### Crystals that contain tantalum compared by volume per atom, density and minimum direct gap

The values in the following table, the volume per atom, density and minimum direct gap of 15 crystals that contain tantalum, were obtained from PBEsol calculations in CP2K 2026.2. Only the mean atomic mass is not a calculated result. It is obtained from the formula.

| crystal | volume per atom (Å³) | mean atomic mass (u) | density (g/cm³) | minimum direct gap (eV) |
|---|---|---|---|---|
| YTaNi2Sn2 (R3m) | 19.4 | 104.11 | 8.9 | 0.796 |
| TaPb2BiO6 (R-3) | 15.3 | 90.03 | 9.8 | 1.997 |
| Ta3BiN4O4 (Cm) | 14.3 | 72.65 | 8.5 | 1.163 |
| Ba2TaInO6 (Fm-3m) | 14.4 | 66.64 | 7.7 | 4.094 |
| Ta2O5 (Cm) | 12.5 | 63.13 | 8.4 | 3.259 |
| LuScTa2O8 (I-4m2) | 13.4 | 59.15 | 7.4 | 3.978 |
| YTaO4 (I-4m2) | 14.5 | 55.64 | 6.4 | 3.144 |
| YTaO4 (P2/c) | 12.0 | 55.64 | 7.7 | 4.503 |
| TaSbO5 (Pm) | 14.1 | 54.67 | 6.4 | 1.338 |
| Sr2TaGaO6 (I4/m) | 12.3 | 52.19 | 7.1 | 4.178 |
| Ca2Ta2O7 (Fd-3m) | 12.8 | 50.37 | 6.5 | 2.342 |
| TaAlO4 (I4_1md) | 10.3 | 45.32 | 7.3 | 2.618 |
| TaAlO4 (Cmc2_1) | 11.8 | 45.32 | 6.4 | 3.486 |
| K2TaNbO6 (P4mm) | 12.7 | 44.80 | 5.9 | 2.267 |
| Sc2TaNbO8 (P2) | 11.5 | 40.98 | 5.9 | 3.662 |

Crystals with a higher density tend to have a higher mean atomic mass as well. Not every pair fits, however. Compared with YTaO4 (I-4m2), TaAlO4 (I4_1md) has the higher density, 7.3 g/cm³ against 6.4 g/cm³, and still its mean atomic mass of 45.32 u is lower than the 55.64 u of YTaO4 (I-4m2). Although the atoms of YTaO4 (I-4m2) are heavier, it is the less dense of the two, because they take up more room: 14.5 Å³ per atom against 10.3 Å³ for TaAlO4 (I4_1md). Since density is the mean atomic mass divided by the volume per atom, the larger volume outweighs the heavier mass. Ca2Ta2O7 and TaSbO5 likewise break the trend: Ca2Ta2O7 has the higher density (6.5 g/cm³ against 6.4 g/cm³), yet its mean atomic mass of 50.37 u is lower than the 54.67 u found for TaSbO5.